The table below lists the maximum atomic spin moment and volume per atom of 21 crystals that contain germanium, which I calculated with PBE in VASP. I derived the mean atomic mass from the chemical formula, not from the calculations.

| crystal | structure | mean atomic mass (u) | max. spin moment of an atom (μB) | volume per atom (Å³) |
|---|---|---|---|---|
| Ba2Cr2Ir4Ge3 | Cmcm | 124 | 2.58 | 21.06 |
| MnGe3Te4 | Cmmm | 98 | 4.18 | 26.42 |
| FeRh4Ge2Sn | Pbam | 91 | 2.71 | 15.16 |
| Ba2Mn3Ge | Pmc2_1 | 85 | 3.45 | 27.84 |
| NdSiGe | Imma | 82 | 3.10 | 21.77 |
| Y5Fe2Co3Ge | Cmcm | 73 | 1.57 | 19.54 |
| YMnGe3 | Cmmm | 72 | 2.16 | 19.21 |
| Ni7Cu6Ge2 | Fd-3m | 62 | 0.00 | 12.05 |
| Cr5Cu4Ge4 | I4/m | 62 | 2.54 | 13.78 |
| Ti4Co2Ge5 | Ibam | 61 | 0.00 | 14.72 |
| Ti4Fe2Ge5 | Ibam | 61 | 2.04 | 14.91 |
| Ca3Mn2FeGe6 | Immm | 60 | 2.65 | 18.21 |
| Ca4Mn5Ge6 | Cmc2_1 | 58 | 3.53 | 20.85 |
| Zr6Fe16Si6Ge | Fm-3m | 58 | 0.87 | 13.03 |
| Ca3Fe4Ge4 | I-42m | 58 | 1.67 | 18.43 |
| AlCo4Ge | P-6m2 | 56 | 1.06 | 11.63 |
| Mn4Cr8SiGe3 | R-3m | 55 | 2.81 | 12.70 |
| Ca2Mn2SiGe3 | Immm | 55 | 2.91 | 19.67 |
| Na3Mn4Ge4 | I-43m | 53 | 2.84 | 19.77 |
| Al2CoNi2Ge | P4mm | 50 | 0.62 | 12.21 |
| TiRu2GeO8 | Immm | 38 | 0.74 | 10.65 |

- The volume per atom ranges from 10.65 Å³ for TiRu2GeO8 to 27.84 Å³ for Ba2Mn3Ge.
- Looking at the maximum atomic spin moments and volumes per atom together, a larger maximum atomic spin moment is mostly accompanied by a larger volume per atom.
- This does not hold for Mn4Cr8SiGe3 and Y5Fe2Co3Ge. Although the maximum atomic spin moment of Mn4Cr8SiGe3 is larger (2.81 μB compared with 1.57 μB), its volume per atom of 12.70 Å³ is smaller than the 19.54 Å³ of Y5Fe2Co3Ge.
- Another exception concerns AlCo4Ge and Ti4Co2Ge5. Although the maximum atomic spin moment of AlCo4Ge is larger (1.06 μB compared with 0.00 μB), its volume per atom (11.63 Å³) is smaller than that of Ti4Co2Ge5 (14.72 Å³).
- Averaged over the 8 crystals that contain manganese, the volume per atom is 20.58 Å³. For the remaining crystals, the mean is 15.30 Å³.
- The maximum atomic spin moment of Mn4Cr8SiGe3 (2.81 μB) is close to that of Na3Mn4Ge4 (2.84 μB), whereas the volume per atom is 12.70 Å³ for Mn4Cr8SiGe3 and 19.77 Å³ for Na3Mn4Ge4.